## Computed band gaps across crystals of space group Cc

Calculations with r2SCAN+rVV10 in the unnamed code gave the band gaps shown here. The set covers 9 crystals of space group Cc. Mean atomic mass comes from the formula, not from the calculations.

```
crystal    band gap (eV)  mean atomic mass (u)
Si3Ge3N8             4.1                    30
Mg2CdS3              3.1                    43
Ga3AsP2              1.7                    58
Ga2InAsP2            1.4                    65
Ga2Te2S              1.3                    85
GaIn2AsP2            1.0                    73
ZnSnAsP              0.8                    72
In3AsP2              0.7                    80
Sn4Se3S              0.0                    93
```

In most cases, where the mean atomic mass is higher, the band gap is smaller. Compare Ga2Te2S and ZnSnAsP. Ga2Te2S has the higher mean atomic mass, 85 u against 72 u. Its band gap, 1.3 eV, is still larger than the 0.8 eV of ZnSnAsP. Of all entries, Si3Ge3N8 shows the largest band gap, 4.1 eV. At the other end is Sn4Se3S, with 0.0 eV.